A table of density and volume per atom for crystals of space group P-3m1

Take 15 crystals of space group P-3m1. Their density and volume per atom were worked out with PBEsol in the unnamed plane-wave code, and that is what the table shows. The mean atomic mass is just the formula worked out, not something the calculations produce.

<table>
<tr><th>crystal</th><th>mean atomic mass (u)</th><th>density (g/cm³)</th><th>volume per atom (Å³)</th></tr>
<tr><td>Rb</td><td>85.5</td><td>1.64</td><td>86.50</td></tr>
<tr><td>Na</td><td>23.0</td><td>1.01</td><td>37.81</td></tr>
<tr><td>KBr</td><td>59.5</td><td>2.80</td><td>35.25</td></tr>
<tr><td>Ca3As2</td><td>54.0</td><td>3.32</td><td>27.05</td></tr>
<tr><td>Mg</td><td>24.3</td><td>1.74</td><td>23.24</td></tr>
<tr><td>WSe2</td><td>113.9</td><td>9.09</td><td>20.80</td></tr>
<tr><td>Ti2Al</td><td>40.9</td><td>4.20</td><td>16.19</td></tr>
<tr><td>Al3Pt2</td><td>94.2</td><td>9.86</td><td>15.87</td></tr>
<tr><td>Al3Pd2</td><td>58.8</td><td>6.18</td><td>15.78</td></tr>
<tr><td>Pt</td><td>195.1</td><td>21.48</td><td>15.08</td></tr>
<tr><td>TiSi</td><td>38.0</td><td>4.30</td><td>14.67</td></tr>
<tr><td>Ta2C</td><td>124.6</td><td>15.21</td><td>13.61</td></tr>
<tr><td>Al3Ni2</td><td>39.7</td><td>4.88</td><td>13.49</td></tr>
<tr><td>MgZn2O3</td><td>33.8</td><td>5.86</td><td>9.58</td></tr>
<tr><td>Mn3N2</td><td>38.6</td><td>7.27</td><td>8.81</td></tr>
</table>

Pt comes out with the highest density in the table, 21.48 g/cm³, while Na has the lowest, 1.01 g/cm³. On the whole, the higher the density, the smaller the volume per atom, as a rule rather than without fail. The tendency does not hold for every pair. WSe2 has the higher density (9.09 g/cm³ against 4.30 g/cm³ for TiSi), yet its volume per atom of 20.80 Å³ is larger than that of TiSi, at 14.67 Å³. What makes WSe2 denser than TiSi, despite the extra volume per atom, is the average mass of its atoms, which is 113.9 u as opposed to 38.0 u. Take Al3Ni2 4.88 g/cm³, Al3Pd2 6.18 g/cm³, Al3Pt2 9.86 g/cm³: only one element changes, down its group, and the density climbs steadily along the way.